**Calculated lattice parameter b and lattice parameter a of crystals of space group P222**

The table below lists the lattice parameter b and lattice parameter a of 9 crystals of space group P222, calculated with MACE-MPA-0 in MACE 0.3.16. The column for mean atomic mass is derived from the chemical formulae rather than from the calculations.

```
crystal    mean atomic mass (u)  b (Å)  a (Å)
GaInCdS4                   60.7  5.636   5.35
CuAgHgI4                  125.7  6.394   6.37
RbYCdN2                    63.0  6.195   6.03
GaInCdTe4                 115.3  6.285   6.17
GaInCdSe4                  87.5  5.870   5.70
CsYCdN2                    72.4  6.195   6.02
KCuHgI4                   115.8  6.380   6.38
LiCuHgI4                  111.2  6.413   6.36
ScInCdSe4                  84.0  5.960   6.00
```

Crystals with a larger lattice parameter b tend to have a larger lattice parameter a as well, although the trend is not without exceptions. One departure from the trend concerns LiCuHgI4 and KCuHgI4. With 6.413 Å against 6.380 Å, LiCuHgI4 has the larger lattice parameter b, but its lattice parameter a (6.36 Å) is smaller than that of KCuHgI4 (6.38 Å). Averaged over the 6 crystals that contain cadmium, the lattice parameter a is 5.88 Å. The remaining crystals average 6.37 Å.